Each of the 9 crystals that contain tin in the table has its volume per atom and maximum zone-centre phonon frequency without LO shift listed, as calculated with PET-OMat-S in UPET.

| crystal | structure | volume per atom (Å³) | max. phonon at Γ, no LO shift (cm⁻¹) |
|---|---|---|---|
| Si3Sn5C4 | Pm | 18.824 | 868.9 |
| ZrSnO4 | Cmmm | 12.900 | 719.8 |
| Nb2VSn | Ama2 | 17.850 | 225.0 |
| W5Si9Sn | Fmm2 | 14.316 | 407.1 |
| SnSe | NiAs type | 28.327 | 145.4 |
| SrSnO3 | Imma | 13.791 | 696.8 |
| LiGa2Sn | Heusler | 21.057 | 176.2 |
| TiCoSn | P6_3/mmc | 15.702 | 292.8 |
| Al3Sn | I4/mmm | 19.744 | 222.3 |

The maximum zone-centre phonon frequency without LO shift ranges from 145.4 cm⁻¹ for SnSe up to 868.9 cm⁻¹ for Si3Sn5C4. In most pairs, the crystal with the larger volume per atom has the lower maximum zone-centre phonon frequency without LO shift. An exception appears with Si3Sn5C4 (volume per atom 18.824 Å³, maximum zone-centre phonon frequency without LO shift 868.9 cm⁻¹) and W5Si9Sn (volume per atom 14.316 Å³, maximum zone-centre phonon frequency without LO shift 407.1 cm⁻¹): the crystal with the larger volume per atom, Si3Sn5C4, has the higher maximum zone-centre phonon frequency without LO shift.